Data brief: band gap, Young's modulus, density and mean nearest-neighbour distance of crystals of space group P31m

This brief records the band gap, Young's modulus, density and mean nearest-neighbour distance calculated for 8 crystals of space group P31m. All values came from PBEsol calculations run in VASP.

| crystal | band gap (eV) | Young's modulus (GPa) | density (g/cm³) | mean nearest-neighbour distance (Å) |
|---|---|---|---|---|
| Mg3Si2GeN6 | 0.915 | 201 | 3.53 | 1.80 |
| AlGa3In2N6 | 1.231 | 220 | 6.10 | 1.95 |
| Zn3Si2GeC3S3 | 1.333 | 202 | 4.46 | 2.04 |
| Zn6P3I2Br | 0.424 | 38 | 4.60 | 2.38 |
| Al6Sb2As3P | 1.021 | 89 | 3.75 | 2.46 |
| Al6SbAs5 | 1.304 | 92 | 3.81 | 2.48 |
| Mg3Zn3TeSe5 | 1.629 | 49 | 4.34 | 2.49 |
| Cd5HgSe6 | 0.258 | 40 | 6.03 | 2.64 |

AlGa3In2N6 had the highest Young's modulus, at 220 GPa, and Zn6P3I2Br the lowest, at 38 GPa. Crystals with a higher Young's modulus mostly had a smaller mean nearest-neighbour distance. Against this, Al6SbAs5 had a higher Young's modulus than Zn6P3I2Br (92 GPa and 38 GPa), while its mean nearest-neighbour distance was larger (2.48 Å and 2.38 Å).